We calculated the minimum direct gaps of 16 crystals that contain arsenic with HSEsol, using VASP. The results are shown in the table below. The atomic positions and cell shapes come from an earlier relaxation with PBE. The mean atomic mass is not a result of the calculations. It follows directly from the chemical formula.

| crystal | mean atomic mass (u) | minimum direct gap (eV) |
|---|---|---|
| Li3AsO4 (Pmn2_1) | 19.97 | 6.096 |
| Al5AsP4 (R3m) | 33.37 | 3.037 |
| Al4AsP3 (R3m) | 34.47 | 2.951 |
| Mg2AsCl (R3m) | 39.75 | 0.542 |
| Al2AsP (P2_13) | 39.96 | 1.298 |
| Al5As3P2 (R3m) | 42.16 | 2.780 |
| Al4SbAsP2 (Pm) | 45.82 | 1.285 |
| Al3GaB2As6 (Cm) | 51.82 | 0.986 |
| Ga2AsP (P2_13) | 61.34 | 0.322 |
| Al3Sb2As (Imm2) | 66.56 | 1.733 |
| Al2In2SbAs2P (C2) | 73.27 | 1.193 |
| ZrCoAs (half-Heusler) | 75.03 | 2.650 |
| Ga4Sb2AsP (P-42m) | 78.54 | 0.523 |
| AlIn2As3 (P3m1) | 80.23 | 0.706 |
| GaIn5As6 (Cm) | 91.11 | 0.166 |
| GaInSbAs (R3m) | 95.31 | 0.184 |

The crystal with the largest minimum direct gap is Li3AsO4 (6.096 eV), and the one with the smallest minimum direct gap is GaIn5As6 (0.166 eV). Comparing any two crystals in the table, the one with the higher mean atomic mass will usually have the smaller minimum direct gap. This is a general pattern rather than a rule without exceptions.

One exception is given by ZrCoAs and Mg2AsCl, with values of mean atomic mass of 75.03 u and 39.75 u and values of minimum direct gap of 2.650 eV and 0.542 eV. Here the crystal with the higher mean atomic mass, ZrCoAs, has the larger minimum direct gap. We can split the table into two groups. The 5 crystals that contain gallium have an average minimum direct gap of 0.436 eV, and the other crystals average 2.206 eV.